## Minimum direct gaps for crystals that contain yttrium

The table below gives calculated minimum direct gaps for 10 crystals that contain yttrium, obtained with PBE as implemented in VASP. Structures were taken as relaxed with PBEsol prior to the calculations reported here. Mean atomic mass depends only on the formula, so it is listed as given rather than computed.

| crystal | structure | minimum direct gap (eV) | mean atomic mass (u) |
|---|---|---|---|
| YAlO3 | R-3c | 5.157 | 32.8 |
| YScO3 | R3c | 4.637 | 36.4 |
| La2LuYO6 | Pm | 4.220 | 63.8 |
| La3YO6 | Cm | 3.999 | 60.2 |
| YNbO4 | C2/c | 3.738 | 41.0 |
| LaYV2O8 | I-4m2 | 2.995 | 38.1 |
| Y2ScAlO6 | P4/mmm | 2.383 | 34.6 |
| La2YAlO6 | P4/mmm | 1.800 | 49.0 |
| YSc3AlN5 | Cm | 0.894 | 32.1 |
| Y6ScGaN8 | C2/m | 0.626 | 47.5 |

Sorting by minimum direct gap does not bring the values of mean atomic mass into any recognisable order. Averaged over the 4 entries that contain scandium, the minimum direct gap is 2.135 eV, compared with 3.651 eV for the rest. At 5.157 eV, the minimum direct gap of YAlO3 is the largest in the table, whereas that of Y6ScGaN8, at 0.626 eV, is the smallest.